Results for sheets that contain selenium: layer spacing, mean nearest-neighbour distance and band gap

We calculated layer spacing, mean nearest-neighbour distance and band gap for 10 sheets that contain selenium. The method was PBE+D3(BJ) and the program was GPAW. The results are collected in the table below.

```
crystal                             form  layer spacing (Å)  mean nearest-neighbour distance (Å)  band gap (eV)
CuSe                            4 layers               6.35                               2.4111          0.000
WMo3Se4S4                       2 layers               6.17                               2.4445          0.864
MoSeS                parallel, Se over S               6.83                               2.4458          0.990
VBiSe2S2                        2 layers               5.53                               2.4575          0.000
Pt3Se5S                         2 layers               4.97                               2.4715          0.297
TiSe2      parallel, Se over a deeper Se               5.94                               2.5439          0.000
Al2TeSe                         2 layers               8.34                               2.5497          1.401
NbSe2                           5 layers               6.12                               2.5910          0.000
In2SeS               parallel, S over Se               8.95                               2.5928          1.323
GeSn3Se8                        2 layers               5.97                               2.6610          0.285
```

WMo3Se4S4 and NbSe2 have nearly the same layer spacing, 6.17 Å and 6.12 Å. Their values of band gap, however, differ clearly: 0.864 eV against 0.000 eV. Most crystals with a larger layer spacing also have a larger band gap. This is a tendency, not a strict rule. Not every pair fits. Compare CuSe (layer spacing 6.35 Å, band gap 0.000 eV) with Pt3Se5S (layer spacing 4.97 Å, band gap 0.297 eV). The layer spacing is larger for CuSe, and yet the band gap is smaller.